Each of the 18 crystals that contain titanium in the table has been treated with PBE in VASP, and the formation energy and mean nearest-neighbour distance given there are the results of these calculations.

```
crystal              formation energy (eV/atom)  mean nearest-neighbour distance (Å)
Hf3Ti2Ta3 (Pmma)                         0.1274                                 2.83
ZrTiSi4 (F222)                          -0.5263                                 2.61
SrTiNi2Sb2 (R3m)                        -0.6006                                 2.56
ZrTiSi2 (Pmn2_1)                        -0.8402                                 2.54
HfTiSi2 (Pmc2_1)                        -0.7682                                 2.54
Hf3Ti5Si8 (Pm)                          -0.7720                                 2.52
NaLaTi2S6 (Amm2)                        -1.3682                                 2.43
Ce3TiO8 (P4/mmm)                        -3.1920                                 2.29
ZrTiN2 (P2/m)                           -1.6967                                 2.19
Zr2HfTi3N6 (P3m1)                       -1.7100                                 2.19
Sr4ZrTi3O12 (Im-3m)                     -3.1787                                 2.14
TiC (P6_3/mmc)                          -0.6442                                 2.09
Zr3TiO8 (C222)                          -3.3380                                 2.03
BaCaTi2O6 (I4mm)                        -3.0953                                 2.02
Zr2HfTiO8 (P1)                          -3.3643                                 2.00
CaTiCuO4 (I4mm)                         -2.1004                                 2.00
HfTiO4 (Pc)                             -3.2937                                 1.92
ZrTi2NbO8 (I-4m2)                       -2.8858                                 1.87
```

The table shows a general tendency for the mean nearest-neighbour distance to rise with the formation energy, even if individual crystals depart from it. Counter to this trend, the formation energy of ZrTi2NbO8 (-2.8858 eV/atom) is higher than that of Zr3TiO8 (-3.3380 eV/atom), and yet the mean nearest-neighbour distance of ZrTi2NbO8 (1.87 Å) is smaller than that of Zr3TiO8 (2.03 Å). At the upper end of the mean nearest-neighbour distance values stands Hf3Ti2Ta3 with 2.83 Å. The lower end is held by ZrTi2NbO8, with 1.87 Å.